Calculated formation energy, density and mean nearest-neighbour distance for crystals of three elements

In this example, UPET and PET-OMat-S were used to calculate the formation energy, density and mean nearest-neighbour distance for 18 crystals of three elements, and the results are collected in the table below. Only the mean atomic mass is not calculated here. It is simply derived from the formula of each crystal.

| crystal | structure | formation energy (eV/atom) | mean atomic mass (u) | density (g/cm³) | mean nearest-neighbour distance (Å) |
|---|---|---|---|---|---|
| Ta5NbW6 | Cm | -0.0638 | 175.06 | 17.002 | 2.7635 |
| CoNiPt | I4mm | -0.0555 | 104.24 | 13.744 | 2.5232 |
| Ta2Co3Ru3 | Pmmm | -0.1972 | 105.24 | 12.968 | 2.6427 |
| HfTiPd6 | P4/mmm | -0.7614 | 108.11 | 11.506 | 2.7831 |
| Hf2VC3 | C2/m | -0.7419 | 73.99 | 10.804 | 2.1909 |
| ScHfCo2 | Pm-3m | -0.4088 | 85.33 | 9.095 | 2.6983 |
| FeMoAs2 | Pmn2_1 | -0.1543 | 75.41 | 8.072 | 2.4526 |
| NbFeB | P-62m | -0.5359 | 53.19 | 7.931 | 2.2827 |
| Ga3InN4 | P-6m2 | -0.0810 | 47.50 | 6.261 | 2.0187 |
| Cu2SnTe3 | Imm2 | -0.1474 | 104.77 | 5.917 | 2.6313 |
| SrAgAs | P6_3/mmc | -0.7863 | 90.14 | 5.854 | 2.8879 |
| Al2In3N5 | I-4m2 | -0.4900 | 46.85 | 5.685 | 2.0518 |
| Zr3AlC2 | P6_3/mmc | -0.7999 | 54.11 | 5.613 | 2.4172 |
| AlIn2Sb3 | C222_1 | -0.1179 | 103.65 | 5.027 | 2.7627 |
| MnZn4Se5 | R3m | -0.6470 | 71.13 | 4.910 | 2.4901 |
| CsRb2Ga9 | I-4m2 | -0.1555 | 77.61 | 4.882 | 2.8698 |
| AlGa3P4 | P-43m | -0.4726 | 45.01 | 3.580 | 2.3818 |
| NaVS2 | R3m | -1.0148 | 34.51 | 3.118 | 2.5553 |

One trend stands out: when the mean atomic mass is higher, the density is in most cases higher too. Exceptions do occur, such as AlIn2Sb3 compared with NbFeB. With 103.65 u against 53.19 u, AlIn2Sb3 has the higher mean atomic mass, but its density (5.027 g/cm³) is lower than that of NbFeB (7.931 g/cm³). Compare the volumes per atom: 34.2 Å³ for AlIn2Sb3 and 11.1 Å³ for NbFeB. This explains why AlIn2Sb3 is the less dense crystal even though its atoms are heavier, because density is mean atomic mass divided by volume per atom. The highest density belongs to Ta5NbW6, at 17.002 g/cm³. At the other end sits NaVS2, whose density of 3.118 g/cm³ is the lowest in the table.